**Computed Sommerfeld coefficient and maximum instantaneous d-shell moment of crystals of space group I4/mmm**

This file holds Sommerfeld coefficient and maximum instantaneous d-shell moment for 9 crystals of space group I4/mmm. The values come from PBEsol+DMFT calculations run in w2dynamics. Before these calculations, all structures had been relaxed with r2SCAN. The DMFT results are for the paramagnetic state at 600 K. Note on mean atomic mass: it is derived from the formula alone.

| crystal | Sommerfeld coefficient γ (mJ/(K²·mol of atoms)) | max. instantaneous moment of a d shell (μB) | mean atomic mass (u) |
|---|---|---|---|
| VNi3 | 1.9 | 1.91 | 57 |
| V7Ir | 2.7 | 1.90 | 69 |
| NbNi3 | 1.1 | 1.74 | 67 |
| Al2CoNi5 | 8.2 | 1.55 | 51 |
| Hf2TiC3 | 0.3 | 1.47 | 73 |
| Zn3Ru | 1.3 | 1.33 | 74 |
| TaNi3 | 1.0 | 1.03 | 89 |
| InNi4Sn2Sb | 1.9 | 0.95 | 89 |
| Au3Pd | 0.7 | 0.62 | 174 |

The maximum instantaneous d-shell moment is largest for VNi3 and smallest for Au3Pd. The values are 1.91 μB and 0.62 μB. In most cases, the maximum instantaneous d-shell moment is smaller where the mean atomic mass is higher. This is a tendency, not a rule. One exception is V7Ir. It has a higher mean atomic mass than Al2CoNi5 (69 u against 51 u), but its maximum instantaneous d-shell moment is larger (1.90 μB against 1.55 μB). Replacing one element by the next one down its group lowers the maximum instantaneous d-shell moment each time: VNi3 1.91 μB, NbNi3 1.74 μB, TaNi3 1.03 μB.